## Degrees of spin polarisation near the Fermi level of crystals of two elements

Calculations with PBE, run in FLEUR, supply the degrees of spin polarisation near the Fermi level of the 11 crystals of two elements in the table. All calculations start from structures that PBEsol had already relaxed. We derive the mean atomic mass from the formula rather than from the calculations.

| crystal | mean atomic mass (u) | degree of spin polarisation (%) |
|---|---|---|
| MnRh (CsCl type) | 78.92 | 77.1 |
| CoMo (CsCl type) | 77.44 | 19.2 |
| MnAu (CsCl type) | 125.95 | 49.2 |
| FeSi (NiAs type) | 41.97 | 11.6 |
| AlCo (P-3m1) | 42.96 | 47.9 |
| Ta2Co (antifluorite) | 140.28 | 16.8 |
| CoPt (P4/mmm) | 127.01 | 61.7 |
| ZrCu (CsCl type) | 77.39 | 4.5 |
| Co3Ag (P-6m2) | 71.17 | 66.7 |
| Ni2Pd (P-3m1) | 74.60 | 76.4 |
| ZnCo (WC type) | 62.16 | 62.7 |

The mean atomic mass and the degree of spin polarisation near the Fermi level show no clear relation in this table. For MnRh the mean atomic mass is 78.92 u and for CoMo it is 77.44 u, almost the same, but the degree of spin polarisation near the Fermi level reaches 77.1 % and 19.2 % respectively. The degree of spin polarisation near the Fermi level ranges from 4.5 % for ZrCu to 77.1 % for MnRh.